# Calculated formation energy and band gap of crystals that contain yttrium

Listed in the table are the formation energy and band gap of 19 crystals that contain yttrium, computed with PBE using the VASP code. The mean atomic mass was not obtained from the calculations but simply worked out from each formula.

```
crystal              formation energy (eV/atom)  mean atomic mass (u)  band gap (eV)
Y2O3 (C2/m)                             -3.5662                    45          4.018
YScO3 (R3c)                             -3.5487                    36          4.532
LaYO3 (Pnma)                            -3.5071                    55          4.418
La3YAl4O12 (Im-3m)                      -3.2813                    40          3.310
YNbO4 (Imm2)                            -3.0909                    41          3.847
KYTi2O6 (P4/mmm)                        -2.9921                    32          1.612
YMnO3 (P6_3/mmc)                        -2.6751                    38          0.000
Y2MnFeO6 (Fm-3m)                        -2.3227                    38          0.000
NaY2ScS4 (C2/m)                         -1.8801                    47          0.000
NaYTeSe (R3m)                           -1.5170                    80          1.285
Y2Sc3Al3N8 (Cm)                         -1.4146                    32          0.941
Y3AlN4 (P-43m)                          -1.3058                    44          0.696
Y3InN4 (R-3m)                           -1.2285                    55          0.952
Y2Sc3AlIn2N8 (Pmm2)                     -1.1168                    43          0.917
YZr2Al3Ni3 (Imm2)                       -0.6304                    59          0.000
Y3InC (Pm-3m)                           -0.5834                    79          0.000
YReSi (P4/nmm)                          -0.4946                   101          0.000
YNbSi4 (Amm2)                           -0.4839                    49          0.000
YCoGe5 (P4/mmm)                         -0.2396                    73          0.000
```

If we separate out the 8 crystals that contain oxygen, their band gap averages 2.717 eV, against 0.436 eV for the others. Crystals with a higher formation energy tend to have a smaller band gap, although the trend is not strict. Not every pair follows this pattern. Compare Y3InN4 and YMnO3: Y3InN4 has the higher formation energy, -1.2285 eV/atom to -2.6751 eV/atom, and still its band gap, 0.952 eV, is larger than the 0.000 eV of YMnO3.